For 6 point defects in crystals that contain platinum, outward shift of the neighbours, maximum shift of a host atom and density of states near the Fermi level were calculated with LDA using VASP 6.6.1. The results are given below.

```
crystal,crystal structure,defect,mean outward shift of neighbours (Å),max. shift of a host atom (Å),DOS within 0.4 eV of the Fermi level (states/eV per atom)
LuPtBi,half-Heusler,"Lu vacancy, cell of 23 atoms",0.086,0.11,0.3
VPt2Si3,Pmc2_1,"V-on-Si antisite (9-fold site), cell of 24 atoms",0.002,0.09,0.4
TiPd2PtSi4,Pm,"Pd-on-Ti antisite, cell of 32 atoms",0.014,0.17,0.4
YCu4Pt,F-43m,"Y vacancy, cell of 23 atoms",-0.044,0.07,0.4
PtIr,R-3m,"Pt vacancy, cell of 31 atoms",-0.056,0.10,1.2
Pt,R-3m,"Pt vacancy, +2.4% biaxial strain in the (111) plane, cell of 26 atoms",-0.061,0.07,1.4
```

Outward shift of the neighbours ranges from -0.061 Å for the Pt vacancy in Pt to 0.086 Å for the Lu vacancy in LuPtBi. On the whole, outward shift of the neighbours decreases as density of states near the Fermi level increases. Entries with a higher density of states near the Fermi level mostly show a smaller outward shift of the neighbours.